Calculated mean nearest-neighbour distance, minimum direct gap and ionisation energy of single layers

This table gives calculated mean nearest-neighbour distance, minimum direct gap and ionisation energy for 8 single layers. The method is RPBE, and the calculations were done in VASP.

| crystal | mean nearest-neighbour distance (Å) | minimum direct gap (eV) | ionisation energy (eV) |
|---|---|---|---|
| WTe2 | 2.755 | 1.0 | 4.59 |
| BiSb3Te6 | 3.060 | 1.0 | 5.10 |
| MoTe2 | 2.750 | 1.0 | 4.79 |
| WS2 | 2.430 | 1.7 | 5.60 |
| CdBr2 | 2.866 | 3.2 | 7.34 |
| PbBr2 | 3.114 | 3.3 | 7.03 |
| CaCdCl4 | 2.736 | 4.1 | 8.01 |
| CaBr2 | 2.974 | 5.3 | 7.52 |

Splitting the table helps here. The 3 crystals that contain tellurium have a mean minimum direct gap of 1.0 eV, the others one of 3.5 eV. Crystals with a higher ionisation energy tend to have a larger minimum direct gap as well. CdBr2 and PbBr2 go against this. Although CdBr2 has the higher ionisation energy of the two (7.34 eV and 7.03 eV), its minimum direct gap of 3.2 eV is smaller than the 3.3 eV of PbBr2.